Computed minimum direct gaps of crystals that contain arsenic

For 9 crystals that contain arsenic, we calculated the minimum direct gaps with rev-vdW-DF2, using Quantum ESPRESSO. The results are collected in the table. The mean atomic mass follows from the formula of each crystal, so it is not a calculated result.

```
crystal,structure,minimum direct gap (eV),mean atomic mass (u)
AsP5,Cm,0.29,38
Pb2AsI,Amm2,0.42,154
As2TeO2,R3m,0.59,62
Ga2AsCl,Pmn2_1,0.82,62
Al3B3AsN5,Amm2,0.83,22
Ge2AsF,Pmn2_1,1.07,60
Ga2AsBr,R3m,1.17,74
Tl3As5O9,P31m,2.91,67
AsF5,I4/m,3.51,28
```

The minimum direct gap ranges from 0.29 eV for AsP5 to 3.51 eV for AsF5. If you sort the crystals by minimum direct gap, the mean atomic mass column shows no clear pattern.